Scope: 13 crystals of two elements. Quantities: elastic constant C12, maximum zone-centre phonon frequency without LO shift and transverse speed of sound. All were calculated with PBEsol in VASP.

```
crystal               C12 (GPa)  max. phonon at Γ, no LO shift (cm⁻¹)  transverse speed of sound (km/s)
V2Ga (I4/mmm)               161                                   269                             3.624
WO3 (ReO3 type)              46                                   582                             4.329
NbN (WC type)               223                                   548                             5.236
Si7Ge (I-42m)                60                                   500                             4.699
Be5Pd (F-43m)                54                                   871                             5.413
LiAu3 (Cu3Au type)          115                                   304                             1.502
TiAu (P4/nmm)               141                                   290                             2.404
AgI (wurtzite)               31                                   124                             1.044
Ga3Pt2 (P-3m1)              118                                   223                             1.915
PdGe2 (fluorite)            109                                   173                             0.970
Ga2Pd (antifluorite)        101                                   181                             1.530
Ti3Ga (P6_3/mmc)            108                                   292                             3.176
BeO (wurtzite)              125                                   872                             7.150
```

In this table the transverse speed of sound and the elastic constant C12 show no clear relation. The elastic constant C12 of NbN is the highest in the set (223 GPa). The elastic constant C12 of AgI is the lowest (31 GPa).